### Results for point defects in crystals that contain iron: maximum atomic spin moment and distance to the site's neighbours

Each row is one of 14 point defects in crystals that contain iron. The columns hold the maximum atomic spin moment and distance to the site's neighbours. We calculated them in the unnamed code with PBEsol.

```
crystal	crystal structure	defect	max. spin moment of an atom (μB)	mean distance to neighbours (Å)
Fe4CoNiPt2	Cm	12.5% Ag	2.8	2.64
ZnFe2Ni3	P4/mmm	16.7% Pt	2.7	2.64
Fe7Co4Ni3	P4/mmm	14.3% Zn	2.8	2.63
MnAl2FeRh4	P4/mmm	Ag-doped, cell of 32 atoms	3.6	2.62
Fe3Ni4Pd3Pt2	P2/m	Co-doped, cell of 24 atoms	3.1	2.56
Fe3Ni5PdPt3	Pmmm	10% Cu	3.1	2.56
GaFe3	Cu3Au type	Co-doped, cell of 32 atoms	2.4	2.54
Fe11Si5	Pm-3m	20% Sb	2.7	2.51
Zr2GaFe3	P6_3/mmc	Zn-doped, cell of 36 atoms	1.5	2.50
Fe3Ni4	R-3m	16.7% Ga	2.5	2.49
FeNi3	Cu3Au type	Al-doped, cell of 32 atoms	2.9	2.49
AlFe	CsCl type	Ga-doped, cell of 32 atoms	0.9	2.44
GaFeCo2	Heusler	Si-doped, cell of 32 atoms	2.8	2.39
FeRuBi2O6	R3	Ni-doped, cell of 40 atoms	3.3	2.05
```

Sort the crystals by the maximum atomic spin moment, and the distance to the site's neighbours shows no clear pattern. The maximum atomic spin moment spans a range from 0.9 μB for Ga-doped AlFe to 3.6 μB for Ag-doped MnAl2FeRh4.